## The surface energy and mean nearest-neighbour distance of films that contain arsenic, as calculated

Here are 14 films that contain arsenic with their surface energy and mean nearest-neighbour distance, calculated with PET-OMat-S using UPET 0.3.1.

```
crystal,crystal structure,film,surface energy (J/m²),mean nearest-neighbour distance (Å)
BAsO4(100),I-4,4.5 Å,1.316,1.5007
Ni2AsP(010),C2/m,3.5 Å,0.574,2.2143
InBBiAs(11-20),R3m,8.3 Å,0.368,2.2822
CoNiAs2(001),Pnnm,5.4 Å,1.108,2.3194
NaBeAs(11-20),P6_3/mmc,5.7 Å,0.800,2.3703
NiAsSe(001),P2_13,11.8 Å,0.442,2.3843
Ga2InAs2P(11-20),P3m1,4.1 Å,0.394,2.4196
CoAuAs2(10-10),P-3m1,10.0 Å,0.571,2.4208
LaCo2As2(101),I4/mmm,11.2 Å,0.923,2.4341
Al3GaBiAs3(11-20),R3m,6.2 Å,0.523,2.5124
CdPbAsP(010),Cc,8.6 Å,0.413,2.6153
ZrAs2(001),Pnma,4.6 Å,0.929,2.6369
Sr2AgPtAs2(11-20),P-6m2,6.5 Å,0.774,2.7070
In2AsP(11-20),R-3m,5.9 Å,0.539,2.7321
```

- As far as this table goes, knowing the mean nearest-neighbour distance tells you little about the surface energy.
- CdPbAsP(010) and ZrAs2(001) have nearly the same mean nearest-neighbour distance (2.6153 Å and 2.6369 Å), but clearly different values of the surface energy: 0.413 J/m² against 0.929 J/m².
- The largest mean nearest-neighbour distance belongs to In2AsP(11-20) (2.7321 Å), while BAsO4(100) has the smallest (1.5007 Å).